# A table of density of states near the Fermi level, surface energy, work function and mean nearest-neighbour distance for films with (010) faces that contain nitrogen

This table shows the density of states near the Fermi level, surface energy, work function and mean nearest-neighbour distance of 15 films with (010) faces that contain nitrogen. None of the values is measured: all were calculated in Quantum ESPRESSO 7.5 with PBEsol.

```
crystal         crystal structure    film  DOS within 0.2 eV of the Fermi level (states/eV per atom)  surface energy (J/m²)  work function (eV)  mean nearest-neighbour distance (Å)
Zr6CN5(010)                  Cmmm  20.6 Å                                                        0.3                  1.465                2.38                                2.247
Zr4CN3(010)                  C2/m   4.9 Å                                                        0.5                  3.188                3.12                                2.214
Zr2HfCN2(010)                Imm2   9.1 Å                                                        0.2                  1.663                2.56                                2.194
ZrHf3N4(010)                 C2/m   4.8 Å                                                        0.6                  3.083                3.61                                2.192
Zr2NbCN2(010)                Imm2   4.5 Å                                                        0.4                  1.656                2.80                                2.168
TaNb2N3(010)                   Cm   8.8 Å                                                        0.5                  3.307                4.23                                2.138
HfTiNbN3(010)                Imm2   4.4 Å                                                        0.5                  1.574                2.89                                2.134
ZrTiNbN3(010)                Imm2   8.8 Å                                                        0.5                  1.533                2.71                                2.121
HfTiN(010)                   Cmmm   7.5 Å                                                        0.9                  2.823                3.64                                2.107
TiMo3CN(010)                 Imm2   4.2 Å                                                        0.7                  2.171                4.16                                2.083
Ta5NbC3N3(010)               Amm2  13.6 Å                                                        0.3                  3.604                4.54                                2.064
HfTi3N2(010)                 Amm2  10.4 Å                                                        0.7                  2.417                3.65                                2.064
Nb2CrCN2(010)                Imm2   6.5 Å                                                        0.5                  1.465                3.61                                2.063
Nb3CN2(010)                  Amm2  13.7 Å                                                        0.5                  3.394                4.18                                2.060
Al2RuN3(010)                 Pmmn   6.2 Å                                                        0.6                  1.412                4.00                                2.014
```

Of all the crystals listed, Ta5NbC3N3(010) has the largest work function, at 4.54 eV. The smallest work function belongs to Zr6CN5(010), at 2.38 eV. The mean nearest-neighbour distance and the work function tend to move in opposite directions: where the mean nearest-neighbour distance is larger, the work function is mostly smaller. We should not read too much into this tendency. For TaNb2N3(010) the mean nearest-neighbour distance is 2.138 Å and for Nb2CrCN2(010) it is 2.063 Å, so TaNb2N3(010) has the larger mean nearest-neighbour distance. Its work function, however, is larger, at 4.23 eV against 3.61 eV. The same kind of exception appears for ZrHf3N4(010) and ZrTiNbN3(010). Although the mean nearest-neighbour distance of ZrHf3N4(010) (2.192 Å) is larger than that of ZrTiNbN3(010) (2.121 Å), the work function of ZrHf3N4(010) (3.61 eV) is larger than that of ZrTiNbN3(010) (2.71 eV). Although TaNb2N3(010) and HfTiNbN3(010) differ little in mean nearest-neighbour distance (2.138 Å against 2.134 Å), their work functions are clearly apart: 4.23 eV against 2.89 eV. The mean work function is 2.86 eV for the 6 crystals that contain zirconium, and 3.88 eV for those that do not.